**Results for crystals that contain tungsten: formation energy and mean nearest-neighbour distance**

This table gives calculated values of the formation energy and mean nearest-neighbour distance for 8 crystals that contain tungsten. All calculations were carried out with optB88-vdW in CP2K.

| crystal | formation energy (eV/atom) | mean nearest-neighbour distance (Å) |
|---|---|---|
| Ta3WTe7Se (Pm) | −0.318 | 2.79 |
| AlWC2 (P3m1) | 0.126 | 1.98 |
| Ta2W2Si5Ge3 (Pm) | −0.031 | 2.66 |
| Nb2W3 (I4/mmm) | −0.035 | 2.78 |
| HfW3Si5 (Cm) | −0.090 | 2.58 |
| WMo3 (P4/mmm) | −0.001 | 2.75 |
| AlWS4 (Cmmm) | −0.811 | 2.36 |
| Nb3W4 (Cm) | −0.059 | 2.76 |

The mean nearest-neighbour distance ranges from 1.98 Å for AlWC2 to 2.79 Å for Ta3WTe7Se. The formation energy and the mean nearest-neighbour distance do not appear to be related in any clear way for these crystals.